Computed mean nearest-neighbour distance and work function for a set of films with (0001) faces

The 13 films with (0001) faces considered here were each calculated with LDA, using VASP 6.6.1, and their mean nearest-neighbour distance and work function are collected in the table.

```
crystal          crystal structure                     film  mean nearest-neighbour distance (Å)  work function (eV)
Ti(0001)                       hcp                   15.8 Å                                 2.73               4.660
Mg3In3Sn2(0001)                  –  10 Å, In at the surface                                 3.05               4.190
Al3Ni2(0001)                 P-3m1                   19.7 Å                                 2.39               4.370
Te(0001)                    P3_221                   21.8 Å                                 2.88               4.742
Ni(0001)                       hcp                   15.9 Å                                 2.41               5.516
NiPd(0001)                       –   8 Å, Pd at the surface                                 2.41               5.558
FeNi(0001)                       –   8 Å, Fe at the surface                                 2.41               5.653
La3Sc(0001)               P6_3/mmc                   11.3 Å                                 3.33               3.594
LaLu2Sc(0001)                    –   8 Å, Lu at the surface                                 3.23               3.666
Mg3Zn3Sn2(0001)                  –  10 Å, Zn at the surface                                 2.82               4.517
Ti3Pb(0001)               P6_3/mmc                    9.4 Å                                 2.75               4.509
NiCu(0001)                       –   8 Å, Cu at the surface                                 2.42               5.325
Hf(0001)                    P6/mmm                   13.1 Å                                 2.84               3.486
```

- In the majority of cases, the crystals of larger mean nearest-neighbour distance are those of smaller work function.
- Te(0001) and Al3Ni2(0001) go against this tendency. Te(0001) has the larger mean nearest-neighbour distance of the two (2.88 Å against 2.39 Å). Yet its work function is larger: 4.742 eV against 4.370 eV.
- A comparison of Al3Ni2(0001) and Ni(0001) shows that a nearly equal mean nearest-neighbour distance (2.39 Å, 2.41 Å) can go with a clearly different work function (4.370 eV, 5.516 eV).
- The work function ranges from 3.486 eV for Hf(0001) to 5.653 eV for FeNi(0001).
- Crystals that contain nickel, 5 in number, show a mean work function of 5.284 eV, while the others show 4.171 eV.